**A table of density of states near the Fermi level, minimum optical phonon frequency and lattice parameter a for crystals of the NiAs type**

For 8 crystals of the NiAs type the table gives density of states near the Fermi level, minimum optical phonon frequency and lattice parameter a, each value calculated at the HISS level with the unnamed code.

| crystal | DOS within 0.2 eV of the Fermi level (states/eV per atom) | min. optical phonon at Γ (cm⁻¹) | a (Å) |
|---|---|---|---|
| AuSn | 0.30 | 52.41 | 4.333 |
| TiSn | 0.23 | 126.80 | 3.906 |
| NbTe | 0.56 | 120.45 | 3.631 |
| NbSe | 0.56 | 142.62 | 3.394 |
| NbS | 0.47 | 160.47 | 3.262 |
| TiS | 0.34 | 266.60 | 3.204 |
| NbN | 0.11 | 185.87 | 2.940 |
| TiSi | 0.38 | 178.07 | 2.844 |

Of all the crystals here, the lattice parameter a is largest for AuSn (4.333 Å) and smallest for TiSi (2.844 Å). If you sort by minimum optical phonon frequency, the lattice parameters a tend to drop as you go, so a higher minimum optical phonon frequency mostly goes with a smaller lattice parameter a. An exception is TiS: its minimum optical phonon frequency is higher than that of TiSi (266.60 cm⁻¹ against 178.07 cm⁻¹), yet its lattice parameter a is larger (3.204 Å against 2.844 Å).